## Crystals that contain yttrium: calculated band gaps

Calculated values of the band gaps for 13 crystals that contain yttrium are summarized below. The calculations used PBE0@PBE as implemented in GPAW 26.7.0. All structures used here were relaxed beforehand with PBE. Unlike the other columns, the mean atomic mass is fixed by the formula and was not calculated.

| crystal | structure | mean atomic mass (u) | band gap (eV) |
|---|---|---|---|
| Y5Al3O12 | P-1 | 36 | 7.8 |
| YInSiGeO7 | P1 | 38 | 5.6 |
| LuYSi2O7 | C2 | 39 | 7.4 |
| La2LuYO6 | Cm | 64 | 6.7 |
| YNbO4 | P-4m2 | 41 | 4.5 |
| Y4N3F3 | P2/m | 45 | 2.7 |
| YGaN2 | Cm | 47 | 3.3 |
| YTaO4 | P-4m2 | 56 | 5.1 |
| Y3AlO6 | R3 | 39 | 7.0 |
| Cs2NaYF6 | Fm-3m | 49 | 9.8 |
| LiYSO | P3m1 | 36 | 4.1 |
| YAlGa4N6 | Cm | 40 | 3.9 |
| Y2O3 | P2_1/m | 45 | 5.3 |

The band gap ranges from 2.7 eV for Y4N3F3 to 9.8 eV for Cs2NaYF6. The data give no clear sign that the mean atomic mass depends on the band gap. Taking only the 3 crystals that contain nitrogen, the mean band gap comes to 3.3 eV. Over all other entries it is 6.3 eV.